### Formation energy, bulk modulus, maximum zone-centre phonon frequency without LO shift and volume per atom of crystals of two elements

Listed below are 10 crystals of two elements together with their formation energy, bulk modulus, maximum zone-centre phonon frequency without LO shift and volume per atom. These values were obtained from calculations with r2SCAN performed in the unnamed plane-wave code.

\begin{tabular}{lrrrrr}
\hline
crystal & structure & formation energy (eV/atom) & bulk modulus (GPa) & max. phonon at Γ, no LO shift (cm⁻¹) & volume per atom (Å³) \\
\hline
ZrO2 & P4\_2/mnm & -3.69 & 213.09 & 778 & 12.9 \\
CdF2 & fluorite & -2.49 & 113.04 & 312 & 13.0 \\
V2O5 & Pmmn & -2.47 & 65.66 & 1055 & 12.7 \\
HfB2 & P6/mmm & -1.07 & 256.90 & 814 & 9.9 \\
GaAs & wurtzite & -0.45 & 72.18 & 266 & 22.7 \\
IrGe & C2/m & -0.21 & 200.87 & 294 & 16.0 \\
NbAl5 & P-3m1 & -0.03 & 102.75 & 373 & 16.6 \\
GaAs & NiAs type & 0.00 & 79.46 & 161 & 19.1 \\
SnPb3 & C2/m & 0.06 & 45.02 & 89 & 30.3 \\
InN & rock salt & 0.07 & 186.45 & 283 & 12.6 \\
\hline
\end{tabular}

The volume per atom and the bulk modulus tended to move in opposite directions: where the volume per atom was larger, the bulk modulus was usually lower. An exception to this tendency was IrGe: its volume per atom was larger than that of V2O5 (16.0 Å³ against 12.7 Å³), yet its bulk modulus was higher (200.87 GPa against 65.66 GPa).